Films with (110) faces: ionisation energy and band gap

Calculated values of ionisation energy and band gap for 11 films with (110) faces follow. Method: r2SCAN+rVV10, program: VASP. All geometries come from a prior relaxation with PBE.

\begin{tabular}{lrrrr}
\hline
crystal & crystal structure & film & ionisation energy (eV) & band gap (eV) \\
\hline
NbN(110) & I4\_1md & 7.2 Å & 2.9 & 0.20 \\
Y2Sc2InN5(110) & I4/mmm & 4.7 Å & 3.4 & 0.61 \\
ScN(110) & rock salt & 16.0 Å & 3.5 & 0.41 \\
RbKAu2(110) & Heusler & 14.5 Å & 3.6 & 0.79 \\
TiC(110) & zinc blende & 11.7 Å & 3.7 & 0.33 \\
Sn(110) & diamond & 11.7 Å, H-capped & 4.7 & 0.37 \\
B7As2P5(110) & – & 11 Å, As at the surface & 5.5 & 0.59 \\
HfO2(110) & I4\_1/amd & 7.1 Å & 6.2 & 3.84 \\
In2Se3(110) & Imm2 & 7.7 Å & 6.3 & 1.81 \\
HfSnO4(110) & C2/m & 11.3 Å & 7.6 & 2.84 \\
SiO2(110) & C222\_1 & 4.4 Å & 8.7 & 6.16 \\
\hline
\end{tabular}

- Crystals with a larger band gap mostly have a higher ionisation energy as well.
- Y2Sc2InN5(110) and TiC(110) go against this: Y2Sc2InN5(110) has the larger band gap (0.61 eV against 0.33 eV), yet its ionisation energy is lower, 3.4 eV against 3.7 eV.
- 3 entries contain oxygen. Their ionisation energy averages 7.5 eV, compared with 4.2 eV for the others.